### Calculated longitudinal speed of sound and estimated Vickers hardness of crystals that contain arsenic

Here we look at 7 crystals that contain arsenic. For each one, the table gives the longitudinal speed of sound and estimated Vickers hardness, calculated with PET-OMat-S using UPET 0.3.1. A word of caution: whether all of these crystals can be made is not something these calculations can show. Some of them are only on paper.

| crystal | structure | longitudinal speed of sound (km/s) | estimated Vickers hardness (GPa) |
|---|---|---|---|
| B6AsP2N3 | P31m | 10.35 | 22.1 |
| Al2AsP | Cm | 6.61 | 6.4 |
| AlGa2In3As3P3 | P31m | 4.71 | 4.8 |
| Ga3SbAs2 | P3m1 | 4.33 | 5.0 |
| In3As2N | I-4m2 | 4.16 | 4.3 |
| In4SbAs2P | P-42m | 3.89 | 3.7 |
| Ga2In4Sb3As3 | Pmn2_1 | 3.78 | 3.6 |

Crystals with a higher longitudinal speed of sound mostly have a higher estimated Vickers hardness as well. Here is one case that does not fit: the longitudinal speed of sound is 4.71 km/s for AlGa2In3As3P3 and 4.33 km/s for Ga3SbAs2, while the estimated Vickers hardness is 4.8 GPa for AlGa2In3As3P3 and 5.0 GPa for Ga3SbAs2, so AlGa2In3As3P3 has the lower estimated Vickers hardness of the two. The crystals that contain indium, 4 in all, have a mean longitudinal speed of sound of 4.13 km/s, while the other crystals have a mean of 7.10 km/s. Of all the crystals in the table, B6AsP2N3 has the highest longitudinal speed of sound, 10.35 km/s, and Ga2In4Sb3As3 has the lowest, 3.78 km/s.